This entry records the band gap and mean nearest-neighbour distance of 8 crystals that contain gallium. The values came from HSE06 calculations run in the unnamed plane-wave code.

| crystal | band gap (eV) | mean nearest-neighbour distance (Å) |
|---|---|---|
| Ga6SbAs4P (P3m1) | 0.39 | 2.458 |
| GaAg2BSe3S (P1) | 2.11 | 2.192 |
| Al2GaCu3S6 (C2/m) | 2.13 | 2.219 |
| AlGaIn2N4 (R3m) | 1.63 | 1.970 |
| Ba2AlGa3O8 (P3) | 5.01 | 1.948 |
| Ga4PN3 (Pm-3m) | 0.00 | 2.247 |
| AlGa4Sb4N (R3m) | 0.00 | 2.440 |
| Zn2GaAgTe4 (I-42m) | 1.62 | 2.663 |

Zn2GaAgTe4 came out with the largest mean nearest-neighbour distance (2.663 Å), while Ba2AlGa3O8 had the smallest mean nearest-neighbour distance (1.948 Å). The table showed a tendency for the mean nearest-neighbour distance to be smaller in crystals whose band gap was larger. Against this tendency, the mean nearest-neighbour distance of Zn2GaAgTe4 (2.663 Å) was larger than that of Ga4PN3 (2.247 Å), even though Zn2GaAgTe4 had the larger band gap (1.62 eV against 0.00 eV). Similar band gap did not mean similar mean nearest-neighbour distance here. For AlGaIn2N4 and Zn2GaAgTe4 the band gap was 1.63 eV and 1.62 eV, while the mean nearest-neighbour distance was 1.970 Å and 2.663 Å.